## Crystals of space group P3m1: band gap and effective hole mass

Below you'll find band gap and effective hole mass for 13 crystals of space group P3m1. These are calculated values. I used GPAW with GLLB-SC. I didn't relax the structures with the method used here. They had been relaxed with PBEsol beforehand. I didn't calculate the mean atomic mass. It's taken from the formula of each crystal.

| crystal | band gap (eV) | mean atomic mass (u) | hole mass (mₑ) |
|---|---|---|---|
| SrAlSiH | 1.45 | 35.9 | 0.951 |
| Zn3BeS4 | 4.33 | 41.7 | 0.535 |
| MgCd2AsP | 0.92 | 71.0 | 0.485 |
| Si5PbC6 | 0.72 | 35.0 | 0.698 |
| Y3Sc2GaN6 | 1.63 | 42.5 | 0.649 |
| AlInAs2 | 1.20 | 72.9 | 0.219 |
| Cd6SeS5 | 1.91 | 76.1 | 0.476 |
| Zn3Cd3SeS5 | 2.39 | 64.4 | 0.438 |
| Si5GeC6 | 2.94 | 23.8 | 0.693 |
| Al3InN4 | 2.65 | 31.5 | 0.865 |
| MgZn3Se2S2 | 3.14 | 55.3 | 0.400 |
| MgZnCd2S4 | 2.96 | 55.3 | 0.603 |
| Si5SnC6 | 1.64 | 27.6 | 0.626 |

SrAlSiH has the largest effective hole mass, at 0.951 mₑ. AlInAs2 has the smallest, at 0.219 mₑ. If you sort by mean atomic mass, the effective hole mass mostly drops as you go. A higher mean atomic mass tends to mean a smaller effective hole mass. It doesn't hold for every pair. SrAlSiH has a mean atomic mass of 35.9 u and Si5GeC6 one of 23.8 u. Still, the effective hole mass of SrAlSiH (0.951 mₑ) is larger than that of Si5GeC6 (0.693 mₑ). Look at Si5GeC6 0.693 mₑ, Si5SnC6 0.626 mₑ, Si5PbC6 0.698 mₑ. One element goes down its group, but the effective hole mass doesn't move in one direction.